### Calculated defect formation energy and outward shift of the neighbours for germanium vacancies in crystals that contain tellurium

The table below lists defect formation energy and outward shift of the neighbours for 7 germanium vacancies in crystals that contain tellurium. All values are calculated, using PBEsol in GPAW.

```
crystal,crystal structure,defect,defect formation energy (eV),mean outward shift of neighbours (Å)
Ge6TeSe5,Cm,"Ge vacancy (site 4 of 4), cell of 35 atoms",0.712,0.0
GeSb2Te4,–,"Ge vacancy, sheet, cell of 27 atoms",1.489,-0.3
GaGeTe,–,"Ge vacancy, sheet, cell of 23 atoms",1.905,-0.5
In2GeTe4,–,"Ge vacancy, sheet, cell of 27 atoms",0.978,-0.1
GeTe,R3m,"Ge vacancy, −1.5% biaxial strain in the (0001) plane, cell of 31 atoms",0.537,0.0
Ge4TeSe3,R3m,"Ge vacancy (3-fold site), cell of 31 atoms",0.535,0.1
GeBiSbTe4,–,"Ge vacancy, sheet, cell of 27 atoms",1.557,-0.3
```

Of all these crystals, the Ge vacancy in GaGeTe has the highest defect formation energy and the Ge vacancy in Ge4TeSe3 the lowest. The values are 1.905 eV and 0.535 eV. There is a rough inverse trend. A higher defect formation energy mostly comes with a smaller outward shift of the neighbours. The defects are neutral. Their energies are for atoms exchanged with the pure elements.